Calculations with PBE, performed in VASP, provide the mean nearest-neighbour distance and density of the 6 crystals of space group Fm-3m tabulated below. The mean atomic mass in the table is not a calculated result but follows directly from the chemical formula.

```
crystal     mean atomic mass (u)  mean nearest-neighbour distance (Å)  density (g/cm³)
K2SeBr6                     70.7                               2.8622              3.5
Ba3WS6                      78.8                               2.7039              4.4
Rb2InAuBr6                  96.2                               3.0025              4.7
Sr2NbSnO6                   48.3                               2.2050              5.5
Co9S8                       46.3                               2.1437              5.6
Cs2CdHgF6                   69.3                               2.4761              5.8
```

The data suggest that mean atomic mass and mean nearest-neighbour distance are linked, in the sense that a larger mean nearest-neighbour distance is mostly found together with a higher mean atomic mass. A counterexample is provided by Ba3WS6 and K2SeBr6. The former has the higher mean atomic mass, 78.8 u as opposed to 70.7 u, but the smaller mean nearest-neighbour distance, 2.7039 Å as opposed to 2.8622 Å. The largest mean nearest-neighbour distance in the table belongs to Rb2InAuBr6 (3.0025 Å), whereas the smallest mean nearest-neighbour distance is found for Co9S8 (2.1437 Å).